This entry collects the band gap, ionisation energy and surface energy of 16 films that contain zirconium. All values come from r2SCAN calculations run in GPAW.

```
crystal         crystal structure    film  band gap (eV)  ionisation energy (eV)  surface energy (J/m²)
ZrO2(100)                    C2/m   6.3 Å          4.815                    7.84                  0.739
ZrGeO4(001)                I4_1/a  10.5 Å          4.445                    7.83                  1.147
SrZrO3(100)                  Pnma   8.7 Å          4.069                    6.07                  1.333
ZrTiO4(001)                  P2_1   5.1 Å          3.000                    4.57                  2.402
ZrSiGe2O8(010)               Cmmm   9.6 Å          2.402                    7.16                  1.155
ZrSO(100)                  P4/nmm   3.6 Å          2.394                    6.70                  0.434
ZrHfTi2O8(010)               Imm2  10.1 Å          2.175                    7.42                  1.019
Cs2ZrI6(111)                Fm-3m  20.0 Å          2.174                    5.87                  0.062
ZrSnS4(110)                  Imma   5.1 Å          1.592                    6.25                  0.401
Zr2HfS6(10-10)              P-3m1   8.1 Å          1.567                    6.76                  0.127
BaZrS3(100)                  Pnma  14.2 Å          1.521                    6.12                  0.571
ZrHfS4(100)                 I-4m2  10.1 Å          1.251                    6.33                  0.335
ZrSe2(100)                 Pca2_1  10.0 Å          1.109                    4.35                  0.805
ZrCoBi(110)          half-Heusler   4.4 Å          0.317                    3.97                  1.456
ZrSiC2(10-10)              P6_3mc   8.5 Å          0.193                    2.98                  1.319
SrZrO2(11-20)                 R3m   5.5 Å          0.170                    2.70                  0.510
```

The ionisation energy ranges from 2.70 eV for SrZrO2(11-20) to 7.84 eV for ZrO2(100). The ionisation energy and the band gap move largely in step, and a larger band gap is found mostly among the crystals whose ionisation energy is higher. Not every pair follows it, however. For Zr2HfS6(10-10) the ionisation energy is 6.76 eV and for ZrTiO4(001) it is 4.57 eV, so Zr2HfS6(10-10) has the higher ionisation energy, but its band gap of 1.567 eV is smaller than the 3.000 eV found for ZrTiO4(001). Although SrZrO3(100) and BaZrS3(100) are almost equal in ionisation energy (6.07 eV and 6.12 eV), they differ markedly in band gap (4.069 eV and 1.521 eV).